## Substitution energy and distance to the site's neighbours of selenium-doped crystals

Listed below are the substitution energy and distance to the site's neighbours of 20 selenium-doped crystals. The values were calculated with UPET at the PET-OMat-S level.

| crystal | crystal structure | defect | substitution energy (eV) | mean distance to neighbours (Å) |
|---|---|---|---|---|
| BC2N | Pmm2 | Se-doped, cell of 32 atoms | 11.811 | 1.9053 |
| AlN | zinc blende | Se-doped, cell of 54 atoms | 3.706 | 2.2730 |
| LaTaN2O | Fmmm | Se-doped, cell of 30 atoms | 2.367 | 2.4414 |
| Hf2TiCN2 | P3m1 | Se-doped, cell of 24 atoms | 2.280 | 2.4832 |
| CdCl2 | – | Se-doped, sheet, cell of 36 atoms | 2.174 | 2.6304 |
| ZnI2 | – | Se-doped, sheet, cell of 36 atoms | 1.219 | 2.4041 |
| Hf2S | P6_3/mmc | Se-doped, cell of 24 atoms | 0.837 | 2.7001 |
| Na2Re2AsP | P4mm | Se-doped, +3% biaxial strain in the (001) plane, cell of 24 atoms | 0.738 | 2.5154 |
| Ge2PBr | – | Se-doped, sheet, cell of 32 atoms | 0.568 | 2.4719 |
| CdAg2SiS4 | Pmn2_1 | Se-doped, cell of 32 atoms | 0.262 | 2.2922 |
| GeBi2Te2S2 | – | Se-doped, sheet, cell of 28 atoms | 0.026 | 3.0726 |
| Ga3InP4 | R3m | Se-doped, cell of 32 atoms | -0.025 | 2.5798 |
| InTe | rock salt | Se-doped, cell of 32 atoms | -0.163 | 3.0473 |
| Ga3Sb2As | I-4m2 | Se-doped, cell of 30 atoms | -0.182 | 2.6739 |
| Hf2Te3S3 | – | Se-doped, sheet, cell of 32 atoms | -0.511 | 2.8306 |
| Zr2Ge2PCl | P4mm | Se-doped, cell of 24 atoms | -0.681 | 2.8394 |
| Ga3SbAsP | P3m1 | Se-doped, cell of 24 atoms | -0.747 | 2.5991 |
| Ca2SnPCl3 | P4/mmm | Se-doped, cell of 28 atoms | -0.763 | 3.0151 |
| Ga2InSb2As | P3m1 | Se-doped, cell of 24 atoms | -0.913 | 2.7365 |
| Al4SbAs3 | P-43m | Se-doped, cell of 32 atoms | -1.058 | 2.6031 |

The substitution energies range from -1.058 eV for Se-doped Al4SbAs3 to 11.811 eV for Se-doped BC2N. In most cases, the distance to the site's neighbours is smaller where the substitution energy is higher. An exception is provided by Se-doped GeBi2Te2S2 and Se-doped Al4SbAs3: Se-doped GeBi2Te2S2 has the higher substitution energy (0.026 eV against -1.058 eV), yet its distance to the site's neighbours is larger (3.0726 Å against 2.6031 Å). The trend is also broken by Se-doped CdCl2 and Se-doped CdAg2SiS4, since the substitution energy of Se-doped CdCl2 (2.174 eV) is higher than that of Se-doped CdAg2SiS4 (0.262 eV), while the distance to the site's neighbours of Se-doped CdCl2 (2.6304 Å) is larger than that of Se-doped CdAg2SiS4 (2.2922 Å). Averaged over the 4 crystals that contain nitrogen, the substitution energy amounts to 5.041 eV. The average over the rest of the table is 0.049 eV.